We calculate the density and mean nearest-neighbour distance of 9 crystals of two elements with PBEsol, using VASP 6.6.1, and collect the results below.

| crystal | structure | density (g/cm³) | mean nearest-neighbour distance (Å) |
|---|---|---|---|
| FeSb2 | I4/mcm | 8.73 | 2.7669 |
| CsRb | P2_1/m | 1.88 | 4.9572 |
| Ti4C3 | R-3m | 4.37 | 2.0640 |
| Ti3Sn | Cu3Au type | 6.28 | 2.9057 |
| MnRu | WC type | 10.83 | 2.5248 |
| Si5Sn | P-3m1 | 3.24 | 2.3906 |
| CoMo | WC type | 10.08 | 2.5855 |
| CuAg3 | P6_3/mmc | 10.42 | 2.7600 |
| ScAl2 | P6/mmm | 3.04 | 2.7173 |

We see no clear trend linking the mean nearest-neighbour distance to the density in these data. CuAg3 and ScAl2 share almost the same mean nearest-neighbour distance (2.7600 Å, 2.7173 Å) and still differ clearly in density (10.42 g/cm³, 3.04 g/cm³). At 10.83 g/cm³, the density of MnRu is the highest in the set. CsRb has the lowest, 1.88 g/cm³.